### Point defects in crystals that contain indium and their maximum shift of a host atom and defect formation energy

The table lists maximum shift of a host atom and defect formation energy for 13 point defects in crystals that contain indium. All values were calculated with PBEsol in VASP 6.6.1.

| crystal | crystal structure | defect | max. shift of a host atom (Å) | defect formation energy (eV) |
|---|---|---|---|---|
| In4As3P | P-43m | As interstitial, cell of 33 atoms | 1.150 | 2.556 |
| Y2Sc3InN6 | C2/m | In-on-Y antisite, cell of 24 atoms | 0.061 | 4.047 |
| ScInN2 | R-3m | Sc vacancy, cell of 27 atoms | 0.173 | 8.966 |
| InPt5P | P4/mmm | O interstitial, cell of 29 atoms | 0.535 | 1.571 |
| In3SbP2 | I-4m2 | Sb vacancy, cell of 29 atoms | 0.593 | 1.262 |
| AlIn2Sb3 | P3m1 | Al interstitial, cell of 25 atoms | 0.281 | 1.575 |
| Y2ScInN4 | R3m | Y vacancy (site 1 of 2), cell of 31 atoms | 0.165 | 8.810 |
| GaIn2AsP2 | P3m1 | P vacancy (next to 3 Ga and 1 In), cell of 23 atoms | 1.077 | 2.347 |
| InBiO3 | R32 | H interstitial, cell of 31 atoms | 0.795 | 1.119 |
| Al3InSb4 | Amm2 | Sb-on-Al antisite (site 2 of 2), cell of 32 atoms | 0.279 | 1.529 |
| InPd2Sb | P4/mmm | Pd-on-In antisite, cell of 32 atoms | 0.172 | 0.130 |
| In8As7P | I-42m | P-on-As antisite (site 2 of 3), cell of 32 atoms | 0.066 | 0.017 |
| In3SbAsP | Pm | P-on-As antisite (site 2 of 2), cell of 24 atoms | 0.070 | 0.083 |

In this table, maximum shift of a host atom and defect formation energy show no clear relation. The Sc vacancy in ScInN2 and the Pd-on-In antisite in InPd2Sb have nearly the same maximum shift of a host atom, 0.173 Å and 0.172 Å, but clearly different defect formation energies, 8.966 eV and 0.130 eV. All defects are neutral. Their energies refer to atoms exchanged with the pure elements.